In this example, 10 point defects in crystals that contain oxygen are compared. Their distance to the site's neighbours, maximum gap near the Fermi level and change in volume per atom were calculated with PBEsol, using Quantum ESPRESSO.

```
crystal    crystal structure                                            defect  mean distance to neighbours (Å)  max. gap near the Fermi level (eV)  change in volume (%)
Li2MnO2                P-3m1                                             25% N                             2.07                                 0.5                 −1.99
Y2Si2O7               P2_1/c                                            25% Zr                             2.19                                 4.5                 −1.53
GaInCu2O4              P-3m1                        Ge-doped, cell of 32 atoms                             1.94                                 0.2                 −1.51
ZrGeO4                I4_1/a                                            10% Si                             1.67                                 3.9                 −0.57
NaLiTa2O6                 R3                         W-doped, cell of 40 atoms                             1.94                                 2.6                 −0.02
Sr2ZrTiO6               I4/m                                            10% La                             2.78                                 2.9                  0.14
SrTiO3      cubic perovskite                                            25% La                             2.72                                 2.2                  0.38
KScO2                   R-3m                                            25% Hf                             2.12                                 3.7                  0.83
In2O3                   R-3c                                            25% Cd                             2.27                                 1.0                  1.88
GeO2                P4_2/mnm  12.5% F, −1.6% biaxial strain in the (001) plane                             2.05                                 0.9                  4.88
```

If the distance to the site's neighbours and the maximum gap near the Fermi level of the crystals are compared, no clear pattern is found. Of all crystals in the table, Y2Si2O7 with 25% Zr has the largest maximum gap near the Fermi level, 4.5 eV, while Ge-doped GaInCu2O4 has the smallest maximum gap near the Fermi level, 0.2 eV.